### Crystals of space group Imm2: formation energy and band gap

Calculated values (r2SCAN+rVV10, VASP) of the formation energy and band gap are listed for 8 crystals of space group Imm2. The mean atomic mass follows directly from the formula and was not calculated.

\begin{tabular}{lrrr}
\hline
crystal & formation energy (eV/atom) & band gap (eV) & mean atomic mass (u) \\
\hline
GeSn2Pb2 & 0.18 & 0.0 & 144.9 \\
WMo3Te8 & -0.25 & 0.9 & 124.4 \\
TaMo3Te8 & -0.32 & 0.0 & 124.1 \\
TaMo3Se8 & -0.79 & 0.0 & 91.7 \\
TaMo3S8 & -1.10 & 0.0 & 60.4 \\
AlGaTeS2 & -0.89 & 2.3 & 57.7 \\
Al2GaP3 & -0.65 & 1.9 & 36.1 \\
AlB3N4 & -1.02 & 3.1 & 14.4 \\
\hline
\end{tabular}

Mean atomic mass and band gap mostly run opposite: a higher mean atomic mass usually means a smaller band gap. An exception: the mean atomic mass of WMo3Te8 is higher than that of TaMo3S8 (124.4 u against 60.4 u), but its band gap is larger (0.9 eV against 0.0 eV). The 3 crystals that contain aluminium have a mean band gap of 2.4 eV, the others one of 0.2 eV.